**The Young's modulus, density, bulk modulus and lattice parameter a of crystals of space group P31m**

Listed are 9 crystals of space group P31m with their Young's modulus, density, bulk modulus and lattice parameter a, each calculated with GFN1-xTB in tblite 0.8.0.

```
crystal	Young's modulus (GPa)	density (g/cm³)	bulk modulus (GPa)	a (Å)
B6P5N	366	3.00	187	5.38
Al6As3P2N	82	3.26	71	6.61
Al5GaAs3P3	86	3.34	68	6.82
Si6GeSn5	66	4.39	72	7.30
Ga5InAs3P3	84	4.62	66	6.98
Ga6As3P2N	89	4.67	65	6.79
In6P5N	66	4.76	67	7.12
AlGa5As6	72	4.83	51	7.00
In6As3P2N	49	5.44	59	7.14
```

The Young's modulus ranges from 49 GPa for In6As3P2N to 366 GPa for B6P5N. Crystals with a larger lattice parameter a tend to have a lower Young's modulus. An exception is Al5GaAs3P3: its lattice parameter a is larger than that of Al6As3P2N (6.82 Å against 6.61 Å), yet its Young's modulus is higher (86 GPa against 82 GPa). Averaged over the 6 crystals that contain arsenic, the Young's modulus is 77 GPa, against 166 GPa for the rest.